The following mean nearest-neighbour distance and density of states near the Fermi level of 14 crystals of four elements come from calculations I ran in GPAW 26.7.0 with PBE. I did not calculate the mean atomic mass. It follows from the chemical formula.

```
crystal      structure  mean nearest-neighbour distance (Å)  DOS within 0.2 eV of the Fermi level (states/eV per atom)  mean atomic mass (u)
AuPdSnBi          P3m1                                2.815                                                      0.443                   158
HfV2SiC2          P3m1                                2.192                                                      0.611                    55
TiAlNiCu          P4mm                                2.543                                                      0.795                    49
Cu2PbPN         P4/mmm                                2.260                                                      0.656                    76
LaCo2SiGe         I4mm                                2.481                                                      0.816                    71
LiMgPdSn         F-43m                                2.822                                                      0.277                    64
MnNiRhPb         F-43m                                2.733                                                      0.812                   106
MgCuAsCl         I-4m2                                2.578                                                      0.434                    50
AlB3Bi2As2          Cm                                2.218                                                      0.188                    78
Ni3PtSi2Ge2       P4mm                                2.385                                                      0.325                    72
ZrTiW2Si4           Pm                                2.532                                                      0.669                    77
MgCuPCl         P4/mmm                                2.449                                                      0.683                    39
NbGeSnC           Pmm2                                2.255                                                      0.591                    74
MgIrPb2O6        Fm-3m                                2.121                                                      0.584                    73
```

There is no evident tendency linking mean nearest-neighbour distance and density of states near the Fermi level among these entries. HfV2SiC2 and AlB3Bi2As2 have nearly the same mean nearest-neighbour distance (2.192 Å and 2.218 Å) but clearly different density of states near the Fermi level (0.611 states/eV per atom and 0.188 states/eV per atom).

Whether all of these crystals can be made is not something these calculations show. Some of them exist only on paper.